Computed lattice parameter b, formation energy and density across crystals of space group Immm

Listed are 8 crystals of space group Immm together with their lattice parameter b, formation energy and density. The numbers come from calculations with LAK, run in VASP.

| crystal | b (Å) | formation energy (eV/atom) | density (g/cm³) |
|---|---|---|---|
| HfTiSi2O8 | 6.277 | -3.1199 | 5.84 |
| HfSi2SnO8 | 6.301 | -2.7423 | 6.61 |
| HfSi2GeO8 | 6.171 | -2.7214 | 6.35 |
| HfSiSn2O8 | 6.563 | -2.5761 | 7.02 |
| Y2ScN3 | 4.831 | -1.9161 | 5.25 |
| ScAl2N3 | 4.321 | -1.4928 | 4.10 |
| ScIn2N3 | 4.683 | -0.6388 | 6.96 |
| WMo3 | 4.525 | -0.0037 | 11.96 |

The formation energy spans a range from -3.1199 eV/atom for HfTiSi2O8 up to -0.0037 eV/atom for WMo3, which mark the lowest and highest values in the set. The lattice parameter b mostly runs against the formation energy. Crystals whose formation energy is higher generally show a smaller lattice parameter b.

There are exceptions, HfSiSn2O8 among them. Its formation energy (-2.5761 eV/atom) is higher than that of HfTiSi2O8 (-3.1199 eV/atom), while its lattice parameter b (6.563 Å) is larger than that of HfTiSi2O8 (6.277 Å). A mean formation energy of -2.7899 eV/atom is found for the 4 crystals that contain oxygen, against -1.0129 eV/atom for the remaining ones.